**Table of band gap and volume per atom: crystals that contain selenium**

The table lists band gap and volume per atom for 12 crystals that contain selenium, calculated with revPBE+D3(BJ) in VASP 6.6.1. The mean atomic mass is derived from the formula alone. revPBE+D3(BJ) usually gives band gaps smaller than those measured. Calculations of this kind leave open whether all these crystals can be made. Some of them exist only on paper.

\begin{tabular}{lrrr}
\hline
crystal & band gap (eV) & volume per atom (Å³) & mean atomic mass (u) \\
\hline
NaAlSeS (R3m) & 1.13 & 24.6 & 40.25 \\
SeS2 (C2) & 1.25 & 22.1 & 47.70 \\
AlCuSeS (R3m) & 0.36 & 19.4 & 50.39 \\
Zn2SeS (Cm) & 1.81 & 20.7 & 60.45 \\
Zn2SeS (P-4m2) & 1.80 & 20.7 & 60.45 \\
AlAgSeS (R3m) & 0.00 & 22.7 & 61.47 \\
Se2S (C2) & 0.83 & 22.5 & 63.33 \\
Ga2TeSe (R3m) & 0.24 & 26.5 & 86.50 \\
SnSe2 (CdI2 type) & 0.24 & 24.7 & 92.22 \\
CdSe (rock salt) & 0.00 & 22.4 & 95.69 \\
ZnCdTeSe (R3m) & 0.89 & 28.0 & 96.09 \\
Sb8Te10SeS (P-1) & 0.00 & 29.6 & 118.06 \\
\hline
\end{tabular}

The volume per atom is largest for Sb8Te10SeS, at 29.6 Å³, and smallest for AlCuSeS, at 19.4 Å³. Crystals with a larger volume per atom mostly have a higher mean atomic mass as well. Against this tendency, the volume per atom of NaAlSeS exceeds that of Zn2SeS (Cm) (24.6 Å³ against 20.7 Å³), while its mean atomic mass is lower: 40.25 u against 60.45 u. The volume per atom of SeS2 (22.1 Å³) is close to that of CdSe (22.4 Å³). Their mean atomic masses, 47.70 u and 95.69 u, are not. Mean volume per atom: 28.0 Å³ for the 3 crystals that contain tellurium, 22.2 Å³ for the rest.